### Bulk modulus, shear modulus and mean nearest-neighbour distance of crystals of space group Cm that contain lead

Listed below are the bulk modulus, shear modulus and mean nearest-neighbour distance of 10 crystals of space group Cm that contain lead, as calculated with PET-OMat-S in UPET. The column for mean atomic mass comes straight from the formula of each crystal, not from the calculations.

\begin{tabular}{lrrrr}
\hline
crystal & mean atomic mass (u) & bulk modulus (GPa) & shear modulus (GPa) & mean nearest-neighbour distance (Å) \\
\hline
SiSn3Pb2 & 133 & 35 & 15.7 & 2.753 \\
Si4Ge6SnPb & 73 & 58 & 37.4 & 2.465 \\
SiSn2Pb & 118 & 38 & 20.2 & 2.718 \\
Mg3Sn2PbSe3S3 & 71 & 52 & 26.9 & 2.757 \\
Si3Ge8Sn2Pb & 79 & 52 & 33.2 & 2.499 \\
Cd5PbS6 & 80 & 48 & 11.7 & 2.586 \\
Zn2HgPbTe4 & 131 & 23 & 8.7 & 2.752 \\
Si4Ge4SnPbC2 & 63 & 76 & 38.6 & 2.241 \\
Si3Ge5SnPb & 77 & 55 & 34.6 & 2.484 \\
GeSnPb3 & 163 & 30 & 11.9 & 2.803 \\
\hline
\end{tabular}

Crystals with a higher shear modulus mostly have a higher bulk modulus as well, though the rule does not hold for every pair. Against this tendency, SiSn3Pb2 has a higher shear modulus than Cd5PbS6 (15.7 GPa against 11.7 GPa) but a lower bulk modulus (35 GPa against 48 GPa). Of all entries, Si4Ge4SnPbC2 has the highest shear modulus (38.6 GPa) and Zn2HgPbTe4 the lowest (8.7 GPa).